### Calculated values of density and lattice parameter a for crystals of space group Pmmn that contain silicon

For 7 crystals of space group Pmmn that contain silicon, the density and lattice parameter a were calculated with PET-OMAD-S using UPET. The results are tabulated below.

\begin{tabular}{lrr}
\hline
crystal & density (g/cm³) & a (Å) \\
\hline
HfTa3Si4 & 10.89 & 3.590 \\
ZrTaSi2 & 8.20 & 3.670 \\
WMoSi4 & 8.14 & 3.197 \\
Nb2SiC & 6.75 & 3.041 \\
NiSi & 6.37 & 2.946 \\
HfTi3Si4 & 5.96 & 3.585 \\
Ti2SiC & 4.38 & 2.955 \\
\hline
\end{tabular}

Where the density was higher, the lattice parameter a was usually larger too. An exception appeared between Nb2SiC and HfTi3Si4. The density was 6.75 g/cm³ for Nb2SiC and 5.96 g/cm³ for HfTi3Si4, but the lattice parameter a was 3.041 Å and 3.585 Å, so the lattice parameter a of Nb2SiC was smaller. Of all entries, ZrTaSi2 gave the largest lattice parameter a (3.670 Å) and NiSi the smallest (2.946 Å).